**The defect formation energy and outward shift of the neighbours of point defects in crystals that contain copper**

Below you will find 11 point defects in crystals that contain copper. Their defect formation energy and outward shift of the neighbours were calculated with MACE-MPA-0, and MACE was the program used.

```
crystal    crystal structure                                                 defect  defect formation energy (eV)  mean outward shift of neighbours (Å)
YCuAs2                P4/nmm                            Y vacancy, cell of 31 atoms                          4.13                                -0.045
CoCu6Pt               P4/mmm                    Cu-on-Pt antisite, cell of 32 atoms                          0.52                                -0.033
NiCu3                   Cmmm  Cu vacancy (next to 10 Cu and 2 Ni), cell of 31 atoms                          1.11                                -0.026
GaCu6Pt               P4/mmm   Cu vacancy (next to 8 Cu and 4 Ga), cell of 31 atoms                          0.62                                -0.022
LuAl8Cu4              I4/mmm            Al vacancy (14-fold site), cell of 25 atoms                          0.92                                -0.021
Cu3Sn               P6_3/mmc                           Cu vacancy, cell of 23 atoms                          0.31                                -0.019
Al4CuRu                 I422                    Ru-on-Cu antisite, cell of 24 atoms                          0.18                                -0.019
Hf2Cu                 I4/mmm                    Hf-on-Cu antisite, cell of 27 atoms                          1.21                                 0.029
Ta2AlCu                 Pmmm                    Ta-on-Cu antisite, cell of 32 atoms                          0.40                                 0.033
Ba2YCu3O7               Pmmm                           Ba vacancy, cell of 25 atoms                          7.07                                 0.035
LaCu7O12                Im-3                            O vacancy, cell of 39 atoms                          0.96                                 0.043
```

A first guess might be that defect formation energy and outward shift of the neighbours go together, but in this table they show no clear relation. A quick scan shows that the defect formation energy ranges from 0.18 eV for the Ru-on-Cu antisite in Al4CuRu up to 7.07 eV for the Ba vacancy in Ba2YCu3O7.

Here every defect is neutral, and the energies assume that atoms are exchanged with the pure elements.